The table lists the density of states near the Fermi level and mean nearest-neighbour distance of 12 crystals of two elements, calculated with HSE12s in the unnamed plane-wave code.

| crystal | structure | DOS within 0.2 eV of the Fermi level (states/eV per atom) | mean nearest-neighbour distance (Å) |
|---|---|---|---|
| BaGa2 | P6/mmm | 0.501 | 2.923 |
| CoW | CsCl type | 0.467 | 2.609 |
| CoMo | CsCl type | 0.588 | 2.603 |
| Ti3In | P4/mmm | 0.698 | 2.832 |
| Ti2Ni | I4/mcm | 0.759 | 2.522 |
| NiGe | Pnma | 0.184 | 2.319 |
| Zn2Si | antifluorite | 0.167 | 2.567 |
| TiIr3 | Cu3Au type | 0.485 | 2.705 |
| Mo2C | P-31m | 0.505 | 2.084 |
| Nb2C | P-31m | 0.334 | 2.172 |
| Hf2Ni | I4/mcm | 0.436 | 2.701 |
| HgS | rock salt | 0.335 | 2.753 |

The largest mean nearest-neighbour distance in the table belongs to BaGa2 (2.923 Å), the smallest to Mo2C (2.084 Å). The data give no sign of a clear connection between mean nearest-neighbour distance and density of states near the Fermi level.